Data set: films that contain platinum and their density of states near the Fermi level, surface energy and maximum atomic spin moment

This exercise uses calculated data for 11 films that contain platinum. The table gives density of states near the Fermi level, surface energy and maximum atomic spin moment, obtained with PBEsol in FLEUR.

| crystal | crystal structure | film | DOS within 0.2 eV of the Fermi level (states/eV per atom) | surface energy (J/m²) | max. spin moment of an atom (μB) |
|---|---|---|---|---|---|
| Ni3Pt(111) | Cu3Au type | 6.2 Å | 1.82 | 2.14 | 0.81 |
| NiPt(110) | P4/mmm | 5.7 Å | 1.73 | 2.47 | 0.84 |
| CoNi2Pt3(110) | P4/mmm | 7.5 Å | 1.39 | 2.46 | 2.02 |
| CoNiPt2(110) | Pmmm | 6.4 Å | 1.30 | 2.06 | 2.04 |
| Fe3Pt(111) | Cu3Au type | 4.2 Å | 1.26 | 2.26 | 2.82 |
| FeCo2Pt3(110) | P4/mmm | 7.5 Å | 1.24 | 2.55 | 3.11 |
| Co3Pt(111) | Cu3Au type | 8.3 Å | 1.07 | 2.22 | 1.85 |
| FeNiPt2(110) | Pmmm | 6.5 Å | 1.07 | 2.04 | 3.12 |
| FePt(101) | P4/mmm | 4.4 Å | 0.97 | 2.09 | 3.16 |
| Fe2PdPt(110) | Pmmm | 8.7 Å | 0.90 | 2.07 | 3.05 |
| Fe2NiPt(110) | Pmmm | 8.5 Å | 0.87 | 2.24 | 2.87 |

- The largest maximum atomic spin moment in the table belongs to FePt(101), at 3.16 μB. The smallest belongs to Ni3Pt(111), at 0.81 μB.
- The maximum atomic spin moment and the density of states near the Fermi level are roughly opposed here. A larger maximum atomic spin moment generally comes with a lower density of states near the Fermi level.
- An exception to the trend: FeNiPt2(110) has a larger maximum atomic spin moment than Fe2NiPt(110) (3.12 μB against 2.87 μB), but a higher density of states near the Fermi level (1.07 states/eV per atom against 0.87 states/eV per atom).